The table below lists the maximum atomic spin moment and work function of 9 films that contain cobalt, all calculated with vdW-DF-C09 in SIESTA 5.4.2. The crystal structures had been relaxed beforehand with PBE.

```
crystal        crystal structure                     film  max. spin moment of an atom (μB)  work function (eV)
Co2Ru(0001)            CdI2 type                   18.7 Å                              1.46                4.89
Co2Cu4Ag(100)               C2/m                    5.3 Å                              1.76                4.70
Fe2Co2Ni(001)               C2/m                    5.5 Å                              2.99                3.95
Co5Ni2(0001)                   –  14 Å, Ni at the surface                              1.63                4.80
Co6Pd(100)                  C2/m                    8.4 Å                              1.89                4.45
Co5Ag2(0001)                   –  14 Å, Ag at the surface                              1.57                4.94
CoRh(10-10)                 R-3m                    6.1 Å                              1.97                4.59
LaCoSi(100)               P4/nmm                    8.1 Å                              0.00                2.76
Fe2Co5(0001)                   –  14 Å, Fe at the surface                              2.55                4.88
```

Of the crystals in the table, Fe2Co2Ni(001) had the largest maximum atomic spin moment, at 2.99 μB, and LaCoSi(100) the smallest maximum atomic spin moment, at 0.00 μB. In this table, the work function and the maximum atomic spin moment showed no clear relation.